## Calculated volume per atom, formation energy and density of crystals of four elements

This table lists the volume per atom, formation energy and density of 11 crystals of four elements, which I calculated with PBEsol in VASP. Note on the mean atomic mass: it is derived from the formula, not from the calculations.

\begin{tabular}{lrrrr}
\hline
crystal & mean atomic mass (u) & volume per atom (Å³) & formation energy (eV/atom) & density (g/cm³) \\
\hline
SrHfFe2O6 (R32) & 47.38 & 10.58 & -2.1975 & 7.43 \\
MgZnSn2O6 (Pm) & 42.31 & 11.81 & -1.7490 & 5.95 \\
PdPtIr2Si4 (Pm) & 99.78 & 14.46 & -0.7593 & 11.46 \\
Ti2Ru3MoSi3 (Amm2) & 64.35 & 13.94 & -0.7111 & 7.67 \\
ZrNb2RuSi4 (Pm) & 61.31 & 15.11 & -0.6443 & 6.74 \\
BaCd2SbP (P3m1) & 102.98 & 28.27 & -0.5278 & 6.05 \\
CaMgW2Se8 (I-4) & 88.65 & 26.08 & -0.4505 & 5.64 \\
K2La2BiSb (Pmm2) & 114.46 & 35.56 & -0.4478 & 5.35 \\
Co3GeSnS2 (R-3m) & 61.75 & 14.00 & -0.4142 & 7.33 \\
InAu8Pd4Bi3 (I4/mmm) & 171.45 & 18.42 & -0.0964 & 15.46 \\
Hg2BiSbAs2 (Pm) & 146.96 & 26.76 & 0.0774 & 9.12 \\
\hline
\end{tabular}

The formation energy is highest for Hg2BiSbAs2, at 0.0774 eV/atom, and lowest for SrHfFe2O6, at −2.1975 eV/atom. As a rule, the formation energy is higher where the mean atomic mass is higher, though not in every case. Against this tendency, the formation energy of PdPtIr2Si4 (−0.7593 eV/atom) is lower than that of Co3GeSnS2 (−0.4142 eV/atom), although PdPtIr2Si4 has a higher mean atomic mass (99.78 u against 61.75 u). The mean formation energy comes to −0.1556 eV/atom over the 3 crystals that contain bismuth, and to −0.9317 eV/atom over all others.